Elastic constant C12, shear modulus and mean nearest-neighbour distance of crystals of space group Pm-3m

Calculations with MACE-MPA-0+D3(BJ) in MACE 0.3.16 supplied the elastic constant C12, shear modulus and mean nearest-neighbour distance shown for the 8 crystals of space group Pm-3m in this table.

\begin{tabular}{lrrr}
\hline
crystal & C12 (GPa) & shear modulus (GPa) & mean nearest-neighbour distance (Å) \\
\hline
Ca3ZnO4 & 68.53 & 77 & 2.34 \\
Sr3ZnO4 & 46.76 & 65 & 2.50 \\
K8SeO3 & 13.49 & 7 & 2.88 \\
Ca3GeO & 30.96 & 48 & 2.56 \\
CaSn3Se3S & 21.59 & 21 & 2.96 \\
CaSn3S4 & 30.42 & 21 & 2.88 \\
CaSn3Se4 & 20.91 & 20 & 2.98 \\
Ca3SiO & 38.22 & 45 & 2.55 \\
\hline
\end{tabular}

Crystals with a higher elastic constant C12 tend to have a higher shear modulus as well, though the trend is not strict. Compare Ca3SiO with Ca3GeO. The former has the higher elastic constant C12, 38.22 GPa against 30.96 GPa, but its shear modulus is lower, 45 GPa against 48 GPa. Separating out the 3 crystals that contain selenium gives a mean shear modulus of 16 GPa for that group and 51 GPa for the remainder. At 77 GPa, the shear modulus of Ca3ZnO4 is the highest listed, whereas that of K8SeO3, at 7 GPa, is the lowest.